**Results for crystals that contain rhodium, mean nearest-neighbour distance and density**

Calculated here with vdW-DF-cx in VASP: mean nearest-neighbour distance and density of 9 crystals that contain rhodium, one row per crystal. Mean atomic mass comes from the chemical formula, not from the calculations.

```
crystal             mean atomic mass (u)  mean nearest-neighbour distance (Å)  density (g/cm³)
RhS2 (rutile)                       55.7                                 2.31              5.3
RhSe2 (rutile)                      87.0                                 2.44              7.1
CuRhO2 (R-3m)                       49.6                                 1.89              7.1
RhO2 (rutile)                       45.0                                 1.94              7.2
AlRh (CsCl type)                    64.9                                 2.58              8.1
In2Rh (I4/mcm)                     110.8                                 2.76              9.4
NiPtRhRu (Pmmm)                    114.4                                 2.64             14.4
TaRh6W (P4/mmm)                    122.8                                 2.69             14.4
Pt3Rh (Cu3Au type)                 172.0                                 2.75             19.4
```

Looking down the mean nearest-neighbour distance column, the values run from 1.89 Å for CuRhO2 to 2.76 Å for In2Rh. Crystals with a larger mean nearest-neighbour distance tend to have a higher mean atomic mass as well, though not in every case. An exception is In2Rh against TaRh6W. Its mean nearest-neighbour distance is larger (2.76 Å against 2.69 Å), yet its mean atomic mass is lower (110.8 u against 122.8 u).